Calculated maximum atomic spin moment and maximum gap near the Fermi level of point defects in crystals that contain tantalum

6 point defects in crystals that contain tantalum are listed below with their maximum atomic spin moment and maximum gap near the Fermi level. All values were calculated with PBE in CP2K. The crystal structures were relaxed beforehand with LDA.

```json
[
  {"crystal": "Rb3TaO8", "crystal structure": "I-42m", "defect": "F-doped, cell of 24 atoms", "max. spin moment of an atom (μB)": 0.3, "max. gap near the Fermi level (eV)": 2.73},
  {"crystal": "LaTaO4", "crystal structure": "Cmc2_1", "defect": "La vacancy, cell of 23 atoms", "max. spin moment of an atom (μB)": 0.5, "max. gap near the Fermi level (eV)": 2.65},
  {"crystal": "LaYTa2O8", "crystal structure": "C2", "defect": "Y-on-Ta antisite (site 2 of 2), cell of 24 atoms", "max. spin moment of an atom (μB)": 0.5, "max. gap near the Fermi level (eV)": 3.59},
  {"crystal": "TaNb2VO10", "crystal structure": "Pm", "defect": "5% N", "max. spin moment of an atom (μB)": 0.7, "max. gap near the Fermi level (eV)": 0.66},
  {"crystal": "Ta2O5", "crystal structure": "Cmmm", "defect": "20% N", "max. spin moment of an atom (μB)": 0.8, "max. gap near the Fermi level (eV)": 0.64},
  {"crystal": "Cs2RbTaO8", "crystal structure": "I-42m", "defect": "As-doped, cell of 24 atoms", "max. spin moment of an atom (μB)": 0.8, "max. gap near the Fermi level (eV)": 1.65}
]
```

Ta2O5 with 20% N sits at the bottom in maximum gap near the Fermi level with 0.64 eV. The Y-on-Ta antisite in LaYTa2O8 sits at the top with 3.59 eV. In most cases, the maximum atomic spin moment is smaller where the maximum gap near the Fermi level is larger. The Y-on-Ta antisite in LaYTa2O8 runs against this: its maximum gap near the Fermi level is larger than that of F-doped Rb3TaO8 (3.59 eV against 2.73 eV), yet its maximum atomic spin moment is larger (0.5 μB against 0.3 μB).